Below you will find distance to the site's neighbours and density of states near the Fermi level of 7 point defects in crystals that contain arsenic. The numbers come from PBE calculations run in VASP.

| crystal | crystal structure | defect | mean distance to neighbours (Å) | DOS within 0.4 eV of the Fermi level (states/eV per atom) |
|---|---|---|---|---|
| CoPd2IrAs2 | Pmn2_1 | 12.5% Ni | 2.845 | 0.46 |
| Sr2AsH | P4/mmm | Si-doped, −1% biaxial strain in the (001) plane, cell of 32 atoms | 3.239 | 0.13 |
| Fe2AsI | – | 25% Te, sheet | 2.622 | 0.62 |
| Al2AsP | P-3m1 | Ge-doped, cell of 48 atoms | 2.687 | 0.22 |
| Mg2CdAs2 | P-4m2 | 25% Ag | 3.107 | 0.23 |
| Al5InAs6 | P-3m1 | Ge-doped, cell of 36 atoms | 2.710 | 0.33 |
| In2AsN | P3m1 | 12.5% Cd | 2.189 | 0.21 |

The largest distance to the site's neighbours in the table belongs to Si-doped Sr2AsH, at 3.239 Å, and the smallest to In2AsN with 12.5% Cd, at 2.189 Å. Knowing the distance to the site's neighbours of a crystal here tells you little about its density of states near the Fermi level.